# Calculated density, c-axis phonon-limited resistivity at 300 K and Drude plasma energy of elemental crystals

For 13 elemental crystals, density, c-axis phonon-limited resistivity at 300 K and Drude plasma energy were calculated with the unnamed code at the r2SCAN level, and the results are collected below.

| crystal | structure | density (g/cm³) | c-axis phonon-limited resistivity at 300 K (μΩ cm) | Drude plasma energy (eV) |
|---|---|---|---|---|
| Hf | P6/mmm | 13.4 | 37 | 3.5 |
| Zr | hcp | 6.4 | 38 | 4.0 |
| Hf | hcp | 13.3 | 26 | 4.3 |
| Pd | P6_3/mmc | 11.8 | 29 | 5.8 |
| Pd | R-3m | 11.8 | 24 | 6.1 |
| Li | R-3m | 0.5 | 9 | 6.8 |
| Cd | P6_3/mmc | 8.6 | 16 | 8.1 |
| Rh | hcp | 12.4 | 7 | 8.4 |
| Cu | P6_3/mmc | 9.2 | 2 | 8.9 |
| Ru | hcp | 12.4 | 6 | 9.0 |
| Ir | hcp | 22.4 | 7 | 9.4 |
| Pt | I4/mmm | 20.9 | 4 | 10.2 |
| Si | I4_1/amd | 3.1 | 10 | 10.6 |

At 38 μΩ cm, the c-axis phonon-limited resistivity at 300 K of Zr is the highest in the set, while Cu comes lowest with 2 μΩ cm. With some exceptions, the crystals whose Drude plasma energy is higher show a lower c-axis phonon-limited resistivity at 300 K. Against this trend, Si has a higher Drude plasma energy than Cu (10.6 eV and 8.9 eV), but its c-axis phonon-limited resistivity at 300 K of 10 μΩ cm is higher than the 2 μΩ cm of Cu.